Crystals that contain tantalum: calculated density and mean nearest-neighbour distance

We have now completed r2SCAN calculations in the unnamed plane-wave code for 12 crystals that contain tantalum, and the table below gives the resulting density and mean nearest-neighbour distance for each of them.

\begin{tabular}{lrrr}
\hline
crystal & structure & density (g/cm³) & mean nearest-neighbour distance (Å) \\
\hline
TaAlCu2 & P4mm & 10.051 & 2.56 \\
Ta2Cu5Rh & Amm2 & 12.081 & 2.55 \\
TaP & NiAs type & 11.217 & 2.53 \\
Ta2V3MoC6 & P3m1 & 9.506 & 2.13 \\
TiTa2NbSi8 & C222 & 7.002 & 2.54 \\
Ta2AlW & P4\_2/mmc & 14.317 & 2.62 \\
Ti3Ta3Si2C4 & P3m1 & 8.792 & 2.24 \\
LaTaPb2O6 & Pmm2 & 7.908 & 2.08 \\
TaWSi2 & P-6m2 & 11.354 & 2.55 \\
Ta2NbPO10 & Pmm2 & 6.693 & 1.80 \\
TaNbAl2O8 & Cm & 5.304 & 1.83 \\
Ta4WMo5 & P4/mmm & 13.997 & 2.77 \\
\hline
\end{tabular}

The highest density in the table belongs to Ta2AlW (14.317 g/cm³), and the lowest to TaNbAl2O8 (5.304 g/cm³). There is a general tendency for the density to be higher where the mean nearest-neighbour distance is larger, even if not every crystal follows it. The comparison between TiTa2NbSi8 and Ta2V3MoC6 runs the other way. Although the mean nearest-neighbour distance of TiTa2NbSi8 is larger, at 2.54 Å against 2.13 Å, its density is lower, at 7.002 g/cm³ against 9.506 g/cm³. The density of TaP and of TiTa2NbSi8 differs clearly (11.217 g/cm³ and 7.002 g/cm³) even though their mean nearest-neighbour distance is nearly identical (2.53 Å and 2.54 Å). Taking the mean density separately, we obtain 6.333 g/cm³ for the 3 crystals that contain niobium and 11.025 g/cm³ for all others.